The table below lists 10 crystals that contain mercury with their elastic constant C11 and Poisson's ratio. All values were calculated with Stillinger-Weber in LAMMPS 22 Jul 2025.

```
crystal      structure  C11 (GPa)  Poisson's ratio
Zn5HgS6           P3m1      106.2            0.367
ZnHg3S4         P6_3mc      101.7            0.355
Hg5Te4S            R3m       69.2            0.350
Hg5TeSe2S2       I-4m2       76.9            0.348
CdHg6Te4Se3        R3m       70.5            0.338
ZnHgSe2          P-4m2       97.6            0.331
ZnHgSe2            R3m      100.6            0.331
Cd2Hg2Te3Se        R3m       71.4            0.321
Cd2Hg2SeS3        P3m1      102.7            0.288
Cd4Hg2Se5S        P3m1       94.2            0.282
```

Zn5HgS6 comes out on top in Poisson's ratio, at 0.367, while Cd4Hg2Se5S sits at the bottom with 0.282. Knowing the elastic constant C11 of one of these crystals tells you little about its Poisson's ratio.